Covered here: 15 sheets that contain selenium, each with its mean nearest-neighbour distance, band gap, interlayer binding energy and layer spacing as calculated by PBE+D3(BJ) in VASP.

```
crystal                       form  mean nearest-neighbour distance (Å)  band gap (eV)  binding energy of the two layers (J/m²)  layer spacing (Å)
PtSeS       turned 180°, Se over S                                 2.44           0.90                                    0.273               6.13
TiSeS       turned 180°, Se over S                                 2.45           0.00                                    0.353               6.33
WSeS         turned 180°, S over W                                 2.45           1.03                                    0.551               6.25
GeSeS       turned 180°, S over Ge                                 2.48           0.00                                    0.354               5.83
GaInSeS       parallel, Se over Ga                                 2.51           1.13                                    0.285               8.09
PtSe2         parallel, Se over Pt                                 2.52           0.66                                    0.440               5.58
MoSe2      turned 180°, Se over Mo                                 2.53           1.09                                    0.534               6.38
Pt3Te2Se4  turned 180°, Se over Te                                 2.58           0.00                                    0.672              14.98
GaIn2Se4      parallel, Se over In                                 2.58           0.00                                    0.310              13.29
In2SeS      turned 180°, Se over S                                 2.60           1.29                                    0.183               8.94
SnTeSe        parallel, Te over Se                                 2.82           0.00                                    0.233               7.11
ScBiTeSe2     parallel, Te over Sc                                 2.83           0.25                                    0.376               9.78
Sb2Se3        parallel, Se over Sb                                 2.83           0.32                                    0.350               9.72
Bi2TeSe2   turned 180°, Se over Se                                 2.94           0.92                                    0.209              10.85
Sb2Te2Se   turned 180°, Te over Sb                                 2.95           0.38                                    0.416              10.00
```

As a rule, though not always, the entries with a larger layer spacing also show a larger mean nearest-neighbour distance. Consider Pt3Te2Se4 and ScBiTeSe2. Although the layer spacing of Pt3Te2Se4 is larger (14.98 Å against 9.78 Å), its mean nearest-neighbour distance is smaller: 2.58 Å against 2.83 Å. Among all entries, Pt3Te2Se4 shows the largest layer spacing (14.98 Å) and PtSe2 the smallest (5.58 Å). Of the entries, 5 contain tellurium. Their mean layer spacing is 10.54 Å, against 7.65 Å for the remainder.